# Table of band gap and electron affinity for films with (110) faces

This table contains 17 films with (110) faces together with their band gap and electron affinity. None of the values were taken from elsewhere, since I calculated all of them with PBEsol in GPAW.

| crystal | crystal structure | film | band gap (eV) | electron affinity (eV) |
|---|---|---|---|---|
| ZnCdTeS(110) | – | 9 Å, S at the surface | 1.05 | 4.5 |
| InAlN2(110) | P4/mmm | 8.8 Å | 0.54 | 3.3 |
| TiO2(110) | rutile | 9.7 Å | 1.44 | 6.0 |
| InAs(110) | zinc blende | 6.5 Å | 0.33 | 4.6 |
| SnO2(110) | rutile | 6.7 Å | 1.20 | 6.6 |
| CsKMnH6(110) | F-43m | 12.0 Å | 1.88 | 3.1 |
| AlAgS2(110) | I-42d | 8.0 Å | 2.04 | 4.0 |
| Rb2Se3(110) | Cmc2_1 | 6.2 Å | 1.34 | 2.6 |
| MgSiN2(110) | I-42d | 8.1 Å | 2.54 | 2.8 |
| Li2S(110) | antifluorite | 8.1 Å | 3.53 | 1.8 |
| NaC(110) | I4_1/acd | 11.9 Å | 3.11 | 1.8 |
| In2SbP(110) | – | 9 Å, P at the surface | 0.52 | 4.3 |
| RbBr(110) | rock salt | 7.3 Å | 3.60 | 1.7 |
| InP(110) | zinc blende | 4.2 Å | 1.69 | 3.7 |
| BC2N(110) | P222_1 | 7.7 Å | 0.64 | 4.7 |
| C(110) | diamond | 20.1 Å, H-capped | 1.98 | 1.0 |
| MgO(110) | rock salt | 13.4 Å | 2.18 | 2.5 |

The band gap ranges from 0.33 eV for InAs(110) to 3.60 eV for RbBr(110). Crystals with a larger electron affinity mostly have a smaller band gap, though this is a tendency and not a strict rule. An example that breaks the pattern is TiO2(110) compared with InAlN2(110). Its electron affinity (6.0 eV) is larger than that of InAlN2(110) (3.3 eV), and still its band gap (1.44 eV) is larger than the 0.54 eV of InAlN2(110). If I only take the 4 crystals that contain indium, the mean band gap is 0.77 eV. The other crystals give a mean of 2.04 eV.